**Values of change in volume per atom, distance to the site's neighbours, maximum gap near the Fermi level and substitution energy across point defects in crystals that contain germanium**

We report the calculated change in volume per atom, distance to the site's neighbours, maximum gap near the Fermi level and substitution energy of 14 point defects in crystals that contain germanium. All values come from PBE runs in the unnamed code.

```
crystal,crystal structure,defect,change in volume (%),mean distance to neighbours (Å),max. gap near the Fermi level (eV),substitution energy (eV)
Si5GeN8,I-4,"B-doped, cell of 56 atoms",-1.191,1.6446,3.5,2.889
HfGe5N8,Pm,"C-doped, cell of 28 atoms",1.234,1.9252,0.6,2.274
MgGeO3,R-3,"Zn-doped, cell of 40 atoms",0.299,2.1675,3.3,2.852
MgGeP2,Pna2_1,"Al-doped, cell of 32 atoms",0.036,2.3705,1.4,-0.117
SiGe,P2_1,"Ga-doped, cell of 32 atoms",0.539,2.4425,0.4,0.271
Si2GeO6,C2,"B-doped, cell of 36 atoms",-3.320,1.4758,4.2,4.116
Li2GeO3,Cmc2_1,"Al-doped, cell of 36 atoms",-0.359,1.7765,3.5,-0.845
Si3GeO8,Cmmm,"Al-doped, cell of 48 atoms",-0.355,1.8871,3.7,-2.484
Mg2TiGeO6,R3,"N-doped, cell of 40 atoms",0.806,2.0982,1.9,5.237
SiGeO4,P2_1/c,"Cr-doped, cell of 48 atoms",-0.063,1.9080,1.0,-0.648
SiGe2Sn3C6,Cm,"B-doped, cell of 36 atoms",-2.393,1.8301,1.1,1.856
Mg2SiGeO6,R3,"Al-doped, cell of 40 atoms",1.191,1.9256,4.3,1.757
Si4GeC5,P3m1,"Bi-doped, cell of 40 atoms",3.393,2.1867,1.2,6.031
Si2Ge,Cm,"Ga-doped, cell of 24 atoms",0.715,2.4282,0.4,0.395
```

Crystals with a larger distance to the site's neighbours tend to have a larger change in volume per atom as well. Al-doped MgGeP2 departs from this trend: its distance to the site's neighbours of 2.3705 Å exceeds the 1.9252 Å of C-doped HfGe5N8, yet its change in volume per atom of 0.036 % is smaller than the 1.234 % of C-doped HfGe5N8. Another counterexample involves Ga-doped SiGe and Al-doped Mg2SiGeO6. Although Ga-doped SiGe has the larger distance to the site's neighbours of the two (2.4425 Å against 1.9256 Å), its change in volume per atom of 0.539 % is smaller than the value of 1.191 % for Al-doped Mg2SiGeO6. With 3.393 %, Bi-doped Si4GeC5 shows the largest change in volume per atom. B-doped Si2GeO6 shows the smallest, with -3.320 %. Zn-doped MgGeO3 and Bi-doped Si4GeC5 have nearly the same distance to the site's neighbours (2.1675 Å and 2.1867 Å) but clearly different changes in volume per atom (0.299 % and 3.393 %). The defects considered carry no charge. Their energies are given for atoms exchanged with the pure elements.